The table below lists the lattice parameter b, maximum zone-centre phonon frequency without LO shift, Poisson's ratio and Debye temperature of 6 crystals of space group Pmmm that contain silver, as calculated with EAM in LAMMPS.

```json
[
  {"crystal": "TaCuAgPt", "b (Å)": 4.655, "max. phonon at Γ, no LO shift (cm⁻¹)": 202.6, "Poisson's ratio": 0.3905, "elastic Debye temperature (K)": 217.0},
  {"crystal": "Ag3Pt", "b (Å)": 3.983, "max. phonon at Γ, no LO shift (cm⁻¹)": 190.5, "Poisson's ratio": 0.3580, "elastic Debye temperature (K)": 235.7},
  {"crystal": "NiCu7Ag2Pt2", "b (Å)": 3.795, "max. phonon at Γ, no LO shift (cm⁻¹)": 248.9, "Poisson's ratio": 0.3598, "elastic Debye temperature (K)": 238.9},
  {"crystal": "NiAg2Pd", "b (Å)": 3.924, "max. phonon at Γ, no LO shift (cm⁻¹)": 209.6, "Poisson's ratio": 0.3677, "elastic Debye temperature (K)": 270.0},
  {"crystal": "CoAg3", "b (Å)": 3.909, "max. phonon at Γ, no LO shift (cm⁻¹)": 204.9, "Poisson's ratio": 0.3437, "elastic Debye temperature (K)": 274.4},
  {"crystal": "Fe2CoAg", "b (Å)": 3.621, "max. phonon at Γ, no LO shift (cm⁻¹)": 248.2, "Poisson's ratio": 0.3561, "elastic Debye temperature (K)": 302.6}
]
```

As a rule, though not without exceptions, the crystals with the larger lattice parameter b are those with the lower Debye temperature. One exception is NiAg2Pd, compared with NiCu7Ag2Pt2. Although the lattice parameter b of NiAg2Pd is larger (3.924 Å against 3.795 Å), its Debye temperature (270.0 K) is higher than that of NiCu7Ag2Pt2 (238.9 K).

Of the crystals in the table, TaCuAgPt has the largest lattice parameter b, at 4.655 Å, and Fe2CoAg has the smallest, at 3.621 Å. Averaged over the 3 crystals that contain platinum, the lattice parameter b is 4.144 Å. For the others, the average is 3.818 Å.